The table below lists the outward shift of the neighbours and gap between filled and empty levels of 7 sulfur vacancies in crystals that contain sulfur, calculated at the PBEsol level with VASP.

```json
[
  {"crystal": "Mg2Zn2SeS3", "crystal structure": "P3m1", "defect": "S vacancy (next to 1 Mg and 3 Zn), cell of 31 atoms", "mean outward shift of neighbours (Å)": -0.19, "gap between filled and empty levels (eV)": 1.9},
  {"crystal": "Mg4Se3S", "crystal structure": "Pm", "defect": "S vacancy, cell of 31 atoms", "mean outward shift of neighbours (Å)": -0.20, "gap between filled and empty levels (eV)": 1.9},
  {"crystal": "Na2Be3S4", "crystal structure": "P-6m2", "defect": "S vacancy (3-fold site), cell of 26 atoms", "mean outward shift of neighbours (Å)": -0.24, "gap between filled and empty levels (eV)": 1.8},
  {"crystal": "Rb4GeS4", "crystal structure": "P-43m", "defect": "S vacancy, cell of 35 atoms", "mean outward shift of neighbours (Å)": -0.09, "gap between filled and empty levels (eV)": 1.4},
  {"crystal": "SrMg2CS", "crystal structure": "P3m1", "defect": "S vacancy, cell of 29 atoms", "mean outward shift of neighbours (Å)": -0.06, "gap between filled and empty levels (eV)": 1.0},
  {"crystal": "YTlS2", "crystal structure": "R-3m", "defect": "S vacancy, cell of 27 atoms", "mean outward shift of neighbours (Å)": 0.14, "gap between filled and empty levels (eV)": 0.5},
  {"crystal": "ZrSiS", "crystal structure": "P4/nmm", "defect": "S vacancy, cell of 23 atoms", "mean outward shift of neighbours (Å)": 0.02, "gap between filled and empty levels (eV)": 0.0}
]
```

A smaller outward shift of the neighbours is mostly found in crystals whose gap between filled and empty levels is larger. Not all pairs follow the trend. For the S vacancy in Mg2Zn2SeS3, the gap between filled and empty levels is larger than for the S vacancy in Na2Be3S4 (1.9 eV against 1.8 eV), while the outward shift of the neighbours of the S vacancy in Mg2Zn2SeS3 (−0.19 Å) is larger than that of the S vacancy in Na2Be3S4 (−0.24 Å). Averaged over the 3 crystals that contain magnesium, the gap between filled and empty levels is 1.6 eV, compared with 0.9 eV for the others.